### Maximum gap near the Fermi level and substitution energy in nitrogen-doped crystals

We use VASP to calculate, with LDA, the maximum gap near the Fermi level and substitution energy of 13 nitrogen-doped crystals. The table collects the results.

<table>
<tr><th>crystal</th><th>crystal structure</th><th>defect</th><th>max. gap near the Fermi level (eV)</th><th>substitution energy (eV)</th></tr>
<tr><td>La3YO6</td><td>P3m1</td><td>N-doped, cell of 30 atoms</td><td>3.070</td><td>5.65</td></tr>
<tr><td>Zr3HfO8</td><td>Pmm2</td><td>N-doped, cell of 24 atoms</td><td>2.773</td><td>5.82</td></tr>
<tr><td>SrCaO2</td><td>R-3m</td><td>N-doped, cell of 28 atoms</td><td>2.274</td><td>5.92</td></tr>
<tr><td>ZrSO</td><td>P2_13</td><td>N-doped, cell of 24 atoms</td><td>2.205</td><td>4.85</td></tr>
<tr><td>SrO</td><td>rock salt</td><td>N-doped, cell of 32 atoms</td><td>2.184</td><td>5.84</td></tr>
<tr><td>ZrHfTi2O8</td><td>Cmm2</td><td>N-doped, cell of 24 atoms</td><td>1.997</td><td>5.62</td></tr>
<tr><td>Cs2RbTaO8</td><td>I-42m</td><td>N-doped, cell of 24 atoms</td><td>1.814</td><td>2.94</td></tr>
<tr><td>Rb3TaO8</td><td>I-42m</td><td>N-doped, cell of 24 atoms</td><td>1.752</td><td>2.98</td></tr>
<tr><td>ZrTi2Pb3O9</td><td>Cm</td><td>N-doped, cell of 30 atoms</td><td>1.463</td><td>5.25</td></tr>
<tr><td>SiC</td><td>R3m</td><td>N-doped, cell of 40 atoms</td><td>1.379</td><td>-0.84</td></tr>
<tr><td>HfSiC2</td><td>R3m</td><td>N-doped, cell of 28 atoms</td><td>1.236</td><td>-1.90</td></tr>
<tr><td>TaNbO5</td><td>Pm</td><td>N-doped, cell of 28 atoms</td><td>0.988</td><td>5.49</td></tr>
<tr><td>Cu2O</td><td>Pn-3m</td><td>N-doped, cell of 24 atoms</td><td>0.691</td><td>2.49</td></tr>
</table>

Where the substitution energy is higher, the maximum gap near the Fermi level tends to be larger too. The tendency fails for N-doped TaNbO5 against N-doped Cs2RbTaO8: the substitution energy of N-doped TaNbO5 is higher (5.49 eV versus 2.94 eV), and still its maximum gap near the Fermi level is smaller (0.988 eV versus 1.814 eV). N-doped La3YO6 and N-doped ZrHfTi2O8 have nearly the same substitution energy, 5.65 eV and 5.62 eV, yet their maximum gap near the Fermi level differs clearly: 3.070 eV against 1.997 eV. These are neutral defects. Their energies use the pure elements as the reservoir for exchanged atoms.